For this report, the Young's modulus, density of states near the Fermi level and lattice parameter a of 8 crystals of the Cu3Au type were calculated with r2SCAN+rVV10 using VASP 6.6.1, and the results are collected in the following table.

```
crystal  Young's modulus (GPa)  DOS within 0.2 eV of the Fermi level (states/eV per atom)   a (Å)
HfAg3                    76.32                                                        1.0  4.1824
CdPt3                   167.18                                                        0.9  3.9992
Ru3Mo                   446.40                                                        0.9  3.8243
ZrHg3                    79.33                                                        0.8  4.3977
Ni3Ge                   263.09                                                        0.6  3.5242
ScGa3                   116.62                                                        0.4  4.0582
Al3Ir                   199.16                                                        0.2  3.8387
Ag3Hg                    73.02                                                        0.2  4.1625
```

There is no clear link between the density of states near the Fermi level and the lattice parameter a in the data collected here.